Listed here are 16 films with (11-20) faces with their ionisation energy and minimum direct gap, calculated at the HSE06@PBE level using GPAW. The crystal structures were relaxed beforehand with a different method, PBEsol.

| crystal | crystal structure | film | ionisation energy (eV) | minimum direct gap (eV) |
|---|---|---|---|---|
| Ca2BrN(11-20) | R-3m | 3.7 Å | 3.6 | 2.0 |
| HfSiC2(11-20) | R3m | 11.5 Å | 4.0 | 1.4 |
| Al2Ga4Sb3As3(11-20) | – | 8 Å, Sb at the surface | 4.8 | 1.5 |
| Na2Li2TeSe(11-20) | R3m | 4.7 Å | 4.9 | 3.2 |
| SiSn(11-20) | P3m1 | 6.4 Å, H-capped | 5.1 | 2.0 |
| GaInP2(11-20) | R3m | 7.9 Å | 5.4 | 1.5 |
| AlAs(11-20) | wurtzite | 6.0 Å | 5.9 | 2.0 |
| GaP(11-20) | wurtzite | 7.7 Å | 6.0 | 2.6 |
| Al2GaInP4(11-20) | P3m1 | 3.9 Å | 6.3 | 2.9 |
| Al3AsP2(11-20) | P3m1 | 3.9 Å | 6.4 | 3.1 |
| GaAlN2(11-20) | – | 8 Å, Ga at the surface | 6.6 | 3.4 |
| MgZn2HgS4(11-20) | P3m1 | 5.9 Å | 6.8 | 3.2 |
| ZnS(11-20) | wurtzite | 9.5 Å | 7.0 | 3.9 |
| MgSe(11-20) | wurtzite | 8.4 Å | 7.0 | 3.8 |
| MgZnHgS3(11-20) | P3m1 | 4.0 Å | 7.1 | 3.9 |
| SrClF(11-20) | P6_3/mmc | 8.2 Å | 8.0 | 6.8 |

The ionisation energy ranges from 3.6 eV for Ca2BrN(11-20) to 8.0 eV for SrClF(11-20). As a tendency, the ionisation energy and the minimum direct gap rise together: the crystals whose ionisation energy is higher are mostly those whose minimum direct gap is larger. Compared with Na2Li2TeSe(11-20), GaP(11-20) has a higher ionisation energy, 6.0 eV against 4.9 eV. Its minimum direct gap, however, is smaller: 2.6 eV for GaP(11-20) and 3.2 eV for Na2Li2TeSe(11-20). Another case I found runs against the trend as well. For GaInP2(11-20) the ionisation energy is 5.4 eV and for Ca2BrN(11-20) it is 3.6 eV, so GaInP2(11-20) has the higher ionisation energy. Even so, the minimum direct gap of GaInP2(11-20), 1.5 eV, is smaller than that of Ca2BrN(11-20), 2.0 eV. Of the crystals in the table, 3 contain magnesium. Their mean ionisation energy is 7.0 eV, compared with 5.7 eV for the remaining ones.